Below are the change in volume per atom and density of states near the Fermi level of 15 point defects in crystals that contain indium. All values come from r2SCAN calculations run in GPAW 26.7.0.

<table>
<tr><th>crystal</th><th>crystal structure</th><th>defect</th><th>change in volume (%)</th><th>DOS within 0.4 eV of the Fermi level (states/eV per atom)</th></tr>
<tr><td>In4SbAs2N</td><td>Pmm2</td><td>25% C</td><td>-6.6</td><td>0.18</td></tr>
<tr><td>Al2InPN2</td><td>P3m1</td><td>25% C</td><td>1.2</td><td>0.18</td></tr>
<tr><td>Al3InC3</td><td>P-6m2</td><td>16.7% Sn</td><td>4.0</td><td>0.19</td></tr>
<tr><td>SrInCdSb2</td><td>P3m1</td><td>25% Sn</td><td>-1.0</td><td>0.21</td></tr>
<tr><td>In2Pt8As</td><td>P4/mmm</td><td>12.5% Ag</td><td>1.0</td><td>0.27</td></tr>
<tr><td>InAu3</td><td>Pmmn</td><td>25% Sn</td><td>0.6</td><td>0.31</td></tr>
<tr><td>RbIn6Ag4</td><td>P-6m2</td><td>25% Hg</td><td>3.6</td><td>0.33</td></tr>
<tr><td>LuInAu2</td><td>Heusler</td><td>25% Al</td><td>-1.7</td><td>0.34</td></tr>
<tr><td>YIn3N4</td><td>Pm-3m</td><td>25% C</td><td>2.1</td><td>0.35</td></tr>
<tr><td>In2Au2BiSb</td><td>P-4m2</td><td>25% Sn</td><td>0.8</td><td>0.40</td></tr>
<tr><td>In2Pd2Bi</td><td>P3m1</td><td>25% Pb</td><td>2.7</td><td>0.42</td></tr>
<tr><td>GaIn2Te3</td><td>P-3m1</td><td>Sn-doped, cell of 24 atoms</td><td>2.3</td><td>0.43</td></tr>
<tr><td>In3AsP2</td><td>P-3m1</td><td>16.7% Cd</td><td>-0.5</td><td>0.45</td></tr>
<tr><td>CaIn2</td><td>P6_3/mmc</td><td>25% Ag</td><td>-3.7</td><td>0.45</td></tr>
<tr><td>ZrInFeCo</td><td>F-43m</td><td>25% Ta</td><td>-1.5</td><td>0.68</td></tr>
</table>

Sorting the crystals by density of states near the Fermi level reveals no clear pattern in the change in volume per atom. The 3 crystals that contain nitrogen have a mean density of states near the Fermi level of 0.24 states/eV per atom, the others one of 0.37 states/eV per atom.